The band gap and effective electron mass of crystals that contain yttrium

For this exercise, the band gap and effective electron mass of 6 crystals that contain yttrium were calculated with LDA, using FLEUR MaX-R8.1, and collected in the table below. Before these calculations, the crystal structures had been relaxed with PBEsol. The mean atomic mass needed no calculation of the kind described above, since it followed from the formula alone.

```
crystal           mean atomic mass (u)  band gap (eV)  electron mass (mₑ)
Y2Se2O (Pnma)                     70.4          1.552                0.42
La2LuYO6 (Pm)                     63.8          3.853                1.29
YInN2 (P3m1)                      57.9          0.531                0.12
LaYAl2O6 (R32)                    37.8          4.488                1.29
YAl2GaN4 (P-42m)                  33.6          1.860                0.24
YAlO3 (R-3c)                      32.8          5.029                1.05
```

Reading down the column, we found the largest band gap for YAlO3 (5.029 eV) and the smallest band gap for YInN2 (0.531 eV). As a rule, though not without exceptions, the crystals with the larger band gap were also those with the larger effective electron mass. This did not hold for YAlO3 and La2LuYO6. Although the band gap was larger for YAlO3 (5.029 eV) than for La2LuYO6 (3.853 eV), the effective electron mass of YAlO3 (1.05 mₑ) was smaller than that of La2LuYO6 (1.29 mₑ). The 3 crystals that contain aluminium had a mean band gap of 3.792 eV, against 1.979 eV for the rest.

As is usual for LDA, the calculated band gaps were likely smaller than measured ones. It should be kept in mind that calculations like these do not show whether all of these crystals can be made. Some exist only on paper.